## Gap between filled and empty levels, maximum shift of a host atom and defect formation energy of oxygen interstitials

Gap between filled and empty levels, maximum shift of a host atom and defect formation energy were calculated for 14 oxygen interstitials with PBE in the unnamed code and are collected below.

| crystal | crystal structure | defect | gap between filled and empty levels (eV) | max. shift of a host atom (Å) | defect formation energy (eV) |
|---|---|---|---|---|---|
| Ti3Se2O4 | C2 | O interstitial, cell of 28 atoms | 1.08 | 4.239 | -2.703 |
| InAu7O4 | C2/m | O interstitial, cell of 37 atoms | 0.35 | 2.082 | -1.097 |
| In2Ge2O7 | Fd-3m | O interstitial, cell of 45 atoms | 1.30 | 0.944 | 2.062 |
| Al2O3 | R-3c | O interstitial, cell of 41 atoms | 4.81 | 0.731 | 8.749 |
| BPO4 | I-4 | O interstitial, cell of 49 atoms | 4.73 | 0.720 | 2.676 |
| MnNiO3 | R-3 | O interstitial, cell of 41 atoms | 0.66 | 0.671 | 2.963 |
| AlGaIn2N4 | I-4 | O interstitial, cell of 33 atoms | 0.67 | 0.635 | 0.931 |
| In5As3P2 | Imm2 | O interstitial, cell of 31 atoms | 0.00 | 0.590 | -1.323 |
| SiGe4Sn3 | Cm | O interstitial, −0.5% biaxial strain in the (11-20) plane, cell of 33 atoms | 0.00 | 0.569 | -2.374 |
| InCuSe2 | P-4m2 | O interstitial, cell of 33 atoms | 0.00 | 0.506 | -0.035 |
| Ga3As2P | P3m1 | O interstitial, −0.75% biaxial strain in the (0001) plane, cell of 25 atoms | 0.62 | 0.474 | -1.338 |
| ZrPdSn | half-Heusler | O interstitial, cell of 25 atoms | 0.20 | 0.393 | -1.052 |
| Cu2O | Pn-3m | O interstitial, cell of 25 atoms | 0.00 | 0.383 | 1.383 |
| TiPtSn | half-Heusler | O interstitial, cell of 25 atoms | 0.21 | 0.234 | -0.454 |

- Averaged over the 7 crystals that contain oxygen, the gap between filled and empty levels is 1.85 eV. Over the rest it is 0.24 eV.
- In most rows a larger maximum shift of a host atom goes with a larger gap between filled and empty levels.
- The O interstitial in In5As3P2 and the O interstitial in TiPtSn go against the trend. Maximum shift of a host atom: 0.590 Å and 0.234 Å. Gap between filled and empty levels: 0.00 eV and 0.21 eV, so the gap between filled and empty levels of the O interstitial in In5As3P2 is smaller.
- The O interstitial in Ti3Se2O4 against the O interstitial in Al2O3 is a further case. The maximum shift of a host atom of the O interstitial in Ti3Se2O4 is larger (4.239 Å against 0.731 Å), while its gap between filled and empty levels, at 1.08 eV, is smaller than the 4.81 eV found for the O interstitial in Al2O3.